The minimum optical phonon frequency, Young's modulus and linear thermal expansion coefficient at 300 K of crystals of space group P6_3/mmc

The table below lists the minimum optical phonon frequency, Young's modulus and linear thermal expansion coefficient at 300 K of 10 crystals of space group P6_3/mmc, all calculated with PBEsol in VASP 6.6.1.

| crystal | min. optical phonon at Γ (cm⁻¹) | Young's modulus (GPa) | linear thermal expansion at 300 K (×10⁻⁶/K) |
|---|---|---|---|
| Rb3As | 36.3 | 13.0 | 38.5 |
| K3P | 59.4 | 18.3 | 35.6 |
| K3Sb | 36.9 | 17.4 | 30.0 |
| Ca | 44.9 | 22.2 | 19.7 |
| BaAuAs | 51.8 | 84.6 | 14.6 |
| KNbS2 | 52.9 | 124.0 | 10.1 |
| KNbO2 | 71.4 | 240.4 | 8.9 |
| GaAuO2 | 50.4 | 158.0 | 7.8 |
| Nb2SiAs | 116.1 | 216.8 | 6.5 |
| Nb2AsC | 114.9 | 331.9 | 5.8 |

The values of linear thermal expansion coefficient at 300 K span the interval between Nb2AsC, at 5.8 ×10⁻⁶/K, and Rb3As, at 38.5 ×10⁻⁶/K. A higher Young's modulus usually goes together with a smaller linear thermal expansion coefficient at 300 K in this table. Not every pair follows this rule. With 18.3 GPa against 17.4 GPa, K3P has a higher Young's modulus than K3Sb, but its linear thermal expansion coefficient at 300 K is larger: 35.6 ×10⁻⁶/K compared with 30.0 ×10⁻⁶/K.